### Calculated Poisson's ratio, density, formation energy and band gap of crystals that contain bromine

Below are 15 crystals that contain bromine with their Poisson's ratio, density, formation energy and band gap, each calculated with PBE+D3(BJ) using the unnamed plane-wave code.

```
crystal       structure  Poisson's ratio  density (g/cm³)  formation energy (eV/atom)  band gap (eV)
Au2BrF           I4_1md            0.397              9.2                       −0.33            0.8
Au2IBr             Amm2            0.336              8.9                       −0.12            0.0
CdBiBrO2         P2_1/m            0.332              7.1                       −1.22            2.6
Cd2Bi2BrClO4         Pm            0.325              6.9                       −1.24            2.8
Cd3Br5Cl             Cm            0.292              5.0                       −1.09            2.8
CaCdBr4            P2/m            0.284              4.3                       −1.67            3.0
In2SbBr              Cm            0.277              5.4                       −0.24            0.4
SrHgPBr            Pmm2            0.274              5.7                       −0.94            0.5
NaLiNb2Br12          Pc            0.256              4.2                       −1.26            1.5
NbSeSBr2             Cm            0.253              4.9                       −0.95            1.0
TaAsBr8            P2/m            0.252              5.0                       −0.85            0.4
Nb2Se3SBr4           Cm            0.250              5.2                       −0.91            0.8
TaPBr8             P2/m            0.247              4.9                       −0.78            0.3
Sc2H3Br3            R32            0.210              4.3                       −1.13            1.9
Ti4BrN4Cl3         Fmm2            0.203              3.5                       −1.59            0.6
```

There is a tendency for the Poisson's ratio and the density to rise together, so a higher Poisson's ratio usually comes with a higher density. Compare CaCdBr4 and Nb2Se3SBr4. The Poisson's ratio is higher for CaCdBr4 (0.284 against 0.250), but the density of CaCdBr4 is lower (4.3 g/cm³ against 5.2 g/cm³), contrary to the trend. These calculations do not settle whether each crystal can be made. A few of them have so far been described only on paper.